Below are calculated values of change in volume per atom and maximum gap near the Fermi level for 7 point defects in crystals that contain platinum. The calculations used r2SCAN in GPAW.

| crystal | crystal structure | defect | change in volume (%) | max. gap near the Fermi level (eV) |
|---|---|---|---|---|
| PtAs2 | Pa-3 | Ir-doped, cell of 24 atoms | -0.348 | 0.399 |
| YPtSb | half-Heusler | 12.5% Ge | -0.865 | 0.530 |
| PtP2 | Pa-3 | Ni-doped, cell of 24 atoms | -1.512 | 0.573 |
| PtSnSe4 | Imma | In-doped, cell of 24 atoms | 1.464 | 0.595 |
| K2PtC2 | P-3m1 | 25% B | 4.962 | 0.730 |
| TiPtSi | I-4m2 | 25% Ta, −0.8% biaxial strain in the (001) plane | 1.056 | 1.109 |
| Na2PtH6 | Fm-3m | Pb-doped, cell of 36 atoms | 2.394 | 2.816 |

Sorting by maximum gap near the Fermi level roughly sorts by change in volume per atom in the same direction. The match is not exact. Ni-doped PtP2 and Ir-doped PtAs2 do not fit the tendency. The maximum gap near the Fermi level is 0.573 eV for Ni-doped PtP2 and 0.399 eV for Ir-doped PtAs2. The change in volume per atom is -1.512 % for Ni-doped PtP2 and -0.348 % for Ir-doped PtAs2, so the change in volume per atom of Ni-doped PtP2 is smaller. The change in volume per atom is largest for K2PtC2 with 25% B, with 4.962 %. It is smallest for Ni-doped PtP2, with -1.512 %.